The following band gap and electronic permittivity of 10 crystals that contain strontium come from calculations I ran in the unnamed plane-wave code with r2SCAN+D3(BJ)-ATM. Some of these crystals exist only on paper, and calculations of this kind do not show which of them can be made.

| crystal | structure | band gap (eV) | electronic relative permittivity |
|---|---|---|---|
| SrCa2As2 | P-3m1 | 1.889 | 6.45 |
| SrTiO3 | P4mm | 2.286 | 5.55 |
| BaSrTi2O6 | R3m | 2.582 | 5.44 |
| SrCaTi2O6 | I-42m | 2.608 | 5.64 |
| Sr4TiSnO8 | C2/m | 3.685 | 4.00 |
| Sr2SnO4 | Cmce | 3.738 | 3.63 |
| SrO | rock salt | 3.796 | 3.52 |
| Sr2TaAlO6 | Fm-3m | 4.194 | 4.02 |
| SrZrO3 | I4/mcm | 4.257 | 4.25 |
| SrF2 | fluorite | 7.642 | 2.16 |

The band gap is largest for SrF2 and smallest for SrCa2As2. Crystals with a higher electronic permittivity mostly have a smaller band gap. SrZrO3 and Sr2SnO4 go against this: SrZrO3 has the higher electronic permittivity of the two (4.25 against 3.63), yet its band gap is larger (4.257 eV against 3.738 eV).